**Density and mean nearest-neighbour distance of crystals of three elements**

The rows hold 14 crystals of three elements. Their density and mean nearest-neighbour distance are calculated values, obtained with PET-OMAD-S in UPET 0.3.1. The mean atomic mass was not computed. It is read off the chemical formula.

| crystal | density (g/cm³) | mean atomic mass (u) | mean nearest-neighbour distance (Å) |
|---|---|---|---|
| Hf5Al2C3 (R-3m) | 10.5 | 98.2 | 2.39 |
| Si5Sn2C (R3m) | 4.0 | 48.7 | 2.25 |
| TaSiGe (P3_212) | 10.4 | 93.9 | 2.61 |
| YAgSn (P6_3mc) | 7.6 | 105.2 | 2.86 |
| Al6PtIr2 (Pmmm) | 8.0 | 82.4 | 2.54 |
| HfMoSi4 (Cmme) | 7.4 | 64.5 | 2.62 |
| WMoSi4 (C2/m) | 8.1 | 65.4 | 2.59 |
| K2HCl (R-3m) | 1.8 | 28.7 | 2.94 |
| SrMgSe2 (P4/mmm) | 4.4 | 67.5 | 2.95 |
| SnPbS4 (I-4) | 4.6 | 75.7 | 2.43 |
| Li5BrCl4 (I4/mmm) | 2.5 | 25.6 | 2.51 |
| CsMgBr3 (P6_3/mmc) | 4.1 | 79.4 | 2.88 |
| In2BiP (R3m) | 6.3 | 117.4 | 2.64 |
| Li8SeS3 (Pm-3m) | 2.0 | 19.2 | 2.47 |

Crystals with a higher density tend to have a higher mean atomic mass. HfMoSi4 breaks the tendency. With 7.4 g/cm³, its density is higher than the 4.1 g/cm³ of CsMgBr3. Its mean atomic mass of 64.5 u is lower than the 79.4 u of CsMgBr3. Why is CsMgBr3 the less dense one? Its atoms occupy more volume, 31.9 Å³ against 14.6 Å³ for HfMoSi4. That outweighs their greater mass, since density is mass over volume. The density ranges from 1.8 g/cm³ for K2HCl to 10.5 g/cm³ for Hf5Al2C3.